The table below lists the calculated degree of spin polarisation near the Fermi level, density of states near the Fermi level and maximum atomic spin moment of 10 crystals that contain lanthanum. All values were obtained with r2SCAN in VASP 6.6.1. The crystal structures used here had been relaxed beforehand with PBEsol.

| crystal | degree of spin polarisation (%) | DOS within 0.2 eV of the Fermi level (states/eV per atom) | max. spin moment of an atom (μB) |
|---|---|---|---|
| La2FeO4 (I4/mmm) | 52 | 0.245 | 3.2 |
| LaFeRu2O6 (R3) | 2 | 0.985 | 3.9 |
| LaCo2As2 (I4/mmm) | 1 | 0.471 | 1.0 |
| LaCoCuSi2 (I-4m2) | 30 | 0.477 | 1.4 |
| La2TiGaO6 (P4/mmm) | 64 | 0.268 | 0.5 |
| La2TiFeO6 (P4/mmm) | 55 | 0.264 | 3.7 |
| LaGdAu4 (F-43m) | 5 | 0.842 | 6.9 |
| LaCeH4 (R-3m) | 31 | 0.428 | 0.9 |
| LaTiAl2O6 (P-3m1) | 100 | 0.342 | 0.9 |
| LaGdRu4Si4 (Cmmm) | 2 | 0.475 | 6.8 |

Among these crystals, LaFeRu2O6 has the highest density of states near the Fermi level (0.985 states/eV per atom), while La2FeO4 has the lowest (0.245 states/eV per atom). There is a general tendency for the density of states near the Fermi level to be lower in crystals whose degree of spin polarisation near the Fermi level is higher.

Not every pair follows the rule. For LaGdAu4 the degree of spin polarisation near the Fermi level is 5 % and for LaCo2As2 it is 1 %, yet the density of states near the Fermi level of LaGdAu4 (0.842 states/eV per atom) is higher than that of LaCo2As2 (0.471 states/eV per atom). Crystals that contain titanium, of which there are 3, show a mean density of states near the Fermi level of 0.291 states/eV per atom, while the other crystals average 0.560 states/eV per atom.